Maximum shift of a host atom and outward shift of the neighbours of point defects in crystals that contain antimony: calculated values

Below are the maximum shift of a host atom and outward shift of the neighbours of 11 point defects in crystals that contain antimony, all calculated with SevenNet-l3i5 using SevenNet 0.13.0.

```
crystal      crystal structure                                                       defect  max. shift of a host atom (Å)  mean outward shift of neighbours (Å)
InAlSb2                    R3m                          Sb-on-Al antisite, cell of 28 atoms                           0.30                                 0.186
Al2SbAs                   P3m1  Sb-on-Al antisite (next to 1 As and 3 Sb), cell of 36 atoms                           0.30                                 0.152
AlGa3Sb2As2               Pmm2            As-on-Ga antisite (site 3 of 3), cell of 32 atoms                           0.08                                 0.070
NaSbTeSe                   R3m                          Se-on-Sb antisite, cell of 28 atoms                           0.23                                -0.011
Al3SbAs2                 I-4m2                          Al-on-Sb antisite, cell of 54 atoms                           0.10                                -0.065
Al4SbAs3                  Amm2                  Al vacancy (next to 4 As), cell of 31 atoms                           0.21                                -0.119
Al3In3Sb4P2               P3m1          In vacancy (next to 3 P and 1 Sb), cell of 35 atoms                           0.30                                -0.127
AlGa4InSb6                P3m1                   Sb vacancy (site 1 of 6), cell of 35 atoms                           0.78                                -0.233
GaIn5SbAs5                P3m1                   In vacancy (site 1 of 5), cell of 47 atoms                           0.33                                -0.300
In4Sb3As                 P-4m2                   Sb vacancy (site 1 of 2), cell of 31 atoms                           0.85                                -0.322
AlGa2SbAs2                Imm2                                 Sb vacancy, cell of 29 atoms                           0.65                                -0.518
```

The outward shift of the neighbours is largest for the Sb-on-Al antisite in InAlSb2 (0.186 Å) and smallest for the Sb vacancy in AlGa2SbAs2 (-0.518 Å). Crystals with a larger maximum shift of a host atom mostly have a smaller outward shift of the neighbours. An exception to this is the Sb-on-Al antisite in InAlSb2. Its maximum shift of a host atom (0.30 Å) is larger than that of the Al-on-Sb antisite in Al3SbAs2 (0.10 Å), yet its outward shift of the neighbours (0.186 Å) is larger than the -0.065 Å of the Al-on-Sb antisite in Al3SbAs2. Comparing the Sb-on-Al antisite in Al2SbAs with the Al vacancy in Al4SbAs3 gives another exception, since for the Sb-on-Al antisite in Al2SbAs a larger maximum shift of a host atom (0.30 Å against 0.21 Å) comes together with an outward shift of the neighbours that is larger (0.152 Å against -0.119 Å). I split the table into the 4 crystals that contain gallium and the others. The mean outward shift of the neighbours is -0.245 Å in the first group and -0.044 Å in the second.